# Crystals that contain aluminium: band gaps

Using FLEUR with PBEsol, the band gaps were calculated for 6 crystals that contain aluminium. The table below shows what came out. The crystal structures used here were relaxed beforehand with a different method, PBE. The mean atomic mass in the table comes from the formula of each crystal, not from the calculations.

| crystal | structure | band gap (eV) | mean atomic mass (u) |
|---|---|---|---|
| LiAlO2 | P6_3/mmc | 3.799 | 16.48 |
| AlFe3 | Fm-3m | 0.000 | 48.63 |
| Al4BiP3 | Amm2 | 0.000 | 51.23 |
| AlCuO2 | R-3m | 1.753 | 30.63 |
| Al3InP4 | R3m | 1.109 | 39.96 |
| TiAl12WMo2 | P-1 | 0.000 | 46.71 |

There is a tendency in the table: where the band gap is larger, the mean atomic mass is usually lower. It is a tendency, not a strict law, so some crystals may not follow it.